The table lists the minimum direct gaps of 8 crystals that contain phosphorus, calculated with r2SCAN+D3(BJ) in GPAW. Before these calculations, all structures had been relaxed with PBEsol. Unlike the other columns, the mean atomic mass is fixed by the formula alone.

| crystal | structure | mean atomic mass (u) | minimum direct gap (eV) |
|---|---|---|---|
| In4SbAsP2 | Pmm2 | 89.7 | 0.178 |
| Ga5Sb4P | I-4 | 86.7 | 0.831 |
| Ga2InAs2P | I-4m2 | 72.5 | 0.926 |
| RbCaInP2 | P-4m2 | 60.5 | 1.290 |
| CdP2 | Pna2_1 | 58.1 | 1.953 |
| Ga3AsP2 | I-4m2 | 57.7 | 1.786 |
| Al3GaAs2P2 | P-4m2 | 45.3 | 1.845 |
| Al3AsP2 | Imm2 | 36.3 | 1.920 |

Sorting by minimum direct gap shows a tendency: a larger minimum direct gap is usually paired with a lower mean atomic mass. The tendency does not hold for CdP2 and Al3GaAs2P2. Although CdP2 has the larger minimum direct gap, 1.953 eV against 1.845 eV, its mean atomic mass of 58.1 u is higher than the 45.3 u of Al3GaAs2P2. Averaged over the 3 crystals that contain indium, the minimum direct gap is 0.798 eV. Over the remaining crystals it is 1.667 eV.